Calculated maximum gap near the Fermi level and maximum atomic spin moment for a set of point defects in crystals that contain indium

For 8 point defects in crystals that contain indium, the maximum gap near the Fermi level and maximum atomic spin moment listed in the table are results of calculations carried out with the unnamed plane-wave code at the PBE0 level. The geometries entering these calculations stem from an earlier relaxation with PBE.

```
crystal,crystal structure,defect,max. gap near the Fermi level (eV),max. spin moment of an atom (μB)
Sc3InN4,Pmm2,"Mn-doped, +2% biaxial strain in the (001) plane, cell of 32 atoms",2.318,3.496
AlGaIn2N4,P3m1,"In vacancy (site 1 of 2), cell of 31 atoms",1.775,0.668
Al3InO6,R3,"In vacancy, cell of 39 atoms",3.518,0.636
Al2Ga3In3N8,Cm,"Hg-doped, cell of 32 atoms",0.890,0.241
LiInTl2F6,Fm-3m,"Sn-doped, cell of 40 atoms",2.618,0.201
ScInN2,P4/mmm,"Sc vacancy, cell of 31 atoms",1.254,0.170
CsInWMoO8,P3m1,"Cs interstitial, cell of 37 atoms",4.568,0.154
ScGaIn2O6,R3,"Pb-doped, cell of 40 atoms",1.663,0.148
```

The maximum atomic spin moment spans the range from 0.148 μB for Pb-doped ScGaIn2O6 to 3.496 μB for Mn-doped Sc3InN4. Within this table, the maximum atomic spin moment and the maximum gap near the Fermi level show no clear relation to each other.